This table covers 9 indium-doped crystals that contain nitrogen. Their change in volume per atom and distance to the site's neighbours were calculated in SevenNet 0.13.0 at the SevenNet-0 level.

```
crystal  crystal structure                      defect  change in volume (%)  mean distance to neighbours (Å)
Sr3CrN3             P6_3/m  In-doped, cell of 28 atoms                   3.1                            2.162
Si5GeN8               R-3m  In-doped, cell of 56 atoms                   2.9                            2.074
ZrN              rock salt  In-doped, cell of 32 atoms                   0.3                            2.362
Si3N4                I-43d  In-doped, cell of 28 atoms                   5.0                            2.111
W2MoN3                P3m1  In-doped, cell of 48 atoms                   1.3                            2.163
WN                P6_3/mmc  In-doped, cell of 32 atoms                   0.7                            2.326
GaAl3N4             Pmc2_1  In-doped, cell of 32 atoms                   2.9                            2.111
Ge2SiN4              I-42d  In-doped, cell of 28 atoms                   4.9                            2.108
Si2N2O              Cmc2_1  In-doped, cell of 40 atoms                   3.3                            2.064
```

As the change in volume per atom rises, the distance to the site's neighbours mostly drops, though not in every case. Compare In-doped Si3N4 and In-doped Si5GeN8: In-doped Si3N4 has the larger change in volume per atom, 5.0 % against 2.9 %, yet its distance to the site's neighbours of 2.111 Å is larger than the 2.074 Å found for In-doped Si5GeN8. In this set, the change in volume per atom is largest for In-doped Si3N4 (5.0 %) and smallest for In-doped ZrN (0.3 %). Taken as a group, the 4 crystals that contain silicon have a mean change in volume per atom of 4.0 %, while the others have one of 1.7 %.